## Results for crystals of space group I-42d: c-axis phonon-limited hole mobility at 300 K, lattice parameter c and c-axis phonon-limited electron mobility at 300 K

This table holds calculated c-axis phonon-limited hole mobility at 300 K, lattice parameter c and c-axis phonon-limited electron mobility at 300 K for 7 crystals of space group I-42d. The calculations used r2SCAN and were run in VASP 6.6.1. For the mobility, the bands were fitted to HSE06 in VASP, and the electron–phonon couplings come from a GGA in Quantum ESPRESSO.

| crystal | c-axis phonon-limited hole mobility at 300 K (cm²/(V s)) | c (Å) | c-axis phonon-limited electron mobility at 300 K (cm²/(V s)) |
|---|---|---|---|
| ZnBeS2 | 53.3 | 10.138 | 116 |
| Al2TeC | 90.7 | 10.044 | 387 |
| BSi2As | 911.0 | 10.042 | 71 |
| Al2CS | 45.6 | 9.676 | 325 |
| InAlN2 | 52.9 | 9.183 | 637 |
| B2SeC | 929.8 | 8.443 | 63 |
| B2CS | 1082.3 | 8.201 | 59 |

Where the c-axis phonon-limited electron mobility at 300 K is higher, the c-axis phonon-limited hole mobility at 300 K is mostly lower. An exception to this is Al2TeC. Its c-axis phonon-limited electron mobility at 300 K (387 cm²/(V s)) is higher than that of ZnBeS2 (116 cm²/(V s)), yet its c-axis phonon-limited hole mobility at 300 K (90.7 cm²/(V s)) is higher than the 53.3 cm²/(V s) of ZnBeS2. Averaged over the 3 crystals that contain aluminium, the c-axis phonon-limited electron mobility at 300 K is 450 cm²/(V s). For the rest it is 77 cm²/(V s).